In the following table you will find 9 crystals that contain nitrogen together with their formation energy, volume per atom and effective electron mass. All of these numbers were calculated with r2SCAN in the unnamed plane-wave code. Calculations of this kind do not show whether all of these crystals can be made, and some of them exist only on paper.

```
crystal    structure  formation energy (eV/atom)  volume per atom (Å³)  electron mass (mₑ)
ScAl3N4        Pm-3m                       -1.47                  9.19                0.41
ZnMoN2      P6_3/mmc                       -0.42                  9.77                0.53
Sc5AlN6         C2/m                       -2.01                 10.91                0.26
YSc2Ga2N5        R3m                       -1.26                 11.19                0.45
YSc3GaN5         R3m                       -1.68                 11.61                0.33
Al6PN5          P31m                       -1.35                 11.69                0.31
AlIn4BN6        P3m1                       -0.17                 13.16                0.09
Ca3Mg3N4          C2                       -0.82                 15.10                0.20
Ca3Mg3N4        P2/m                       -0.82                 15.84                0.18
```

The effective electron mass ranges from 0.09 mₑ for AlIn4BN6 to 0.53 mₑ for ZnMoN2. Crystals with a larger effective electron mass mostly have a smaller volume per atom. YSc3GaN5 and Sc5AlN6 go against this: with 0.33 mₑ against 0.26 mₑ, YSc3GaN5 has the larger effective electron mass, while its volume per atom (11.61 Å³) is larger than that of Sc5AlN6 (10.91 Å³).